## Properties of crystals of three elements: minimum optical phonon frequency, maximum zone-centre phonon frequency without LO shift and density

The table below lists the minimum optical phonon frequency, maximum zone-centre phonon frequency without LO shift and density of 12 crystals of three elements, calculated with SevenNet-l3i5 in SevenNet 0.13.0.

| crystal | min. optical phonon at Γ (cm⁻¹) | max. phonon at Γ, no LO shift (cm⁻¹) | density (g/cm³) |
|---|---|---|---|
| K5CuSe3 (P-62m) | 38.1 | 179.15 | 2.57 |
| CrNiTe2 (Imm2) | 55.0 | 208.93 | 7.54 |
| Hf3Mo3Sn2 (R32) | 85.5 | 211.67 | 11.64 |
| Sc5Al2As7 (C2/m) | 80.2 | 236.69 | 4.73 |
| NiPdGe2 (Pmn2_1) | 75.0 | 240.64 | 8.52 |
| Fe3Co2Pd5 (C2/m) | -38.3 | 263.23 | 9.91 |
| In2AsP (Pm) | 45.1 | 317.55 | 4.97 |
| InAuO (P-42m) | -185.5 | 524.31 | 9.21 |
| CaZn3O4 (Amm2) | 44.9 | 557.03 | 4.37 |
| Hf2NbO6 (P-3m1) | 72.4 | 558.65 | 9.29 |
| VCo3N (Pm-3m) | 105.2 | 585.81 | 7.87 |
| YTaO4 (P-4m2) | -172.3 | 652.68 | 7.95 |

Knowing the maximum zone-centre phonon frequency without LO shift of a crystal in this table gives little indication of its density. The density of CrNiTe2 is 7.54 g/cm³, that of Hf3Mo3Sn2 is 11.64 g/cm³, even though their maximum zone-centre phonon frequency without LO shift is nearly identical (208.93 cm⁻¹ and 211.67 cm⁻¹). At 11.64 g/cm³, Hf3Mo3Sn2 has the highest density in the table, and K5CuSe3, at 2.57 g/cm³, has the lowest. Imaginary phonon frequencies appear in the table with a negative sign. Their presence means that the structure, as given, is not stable.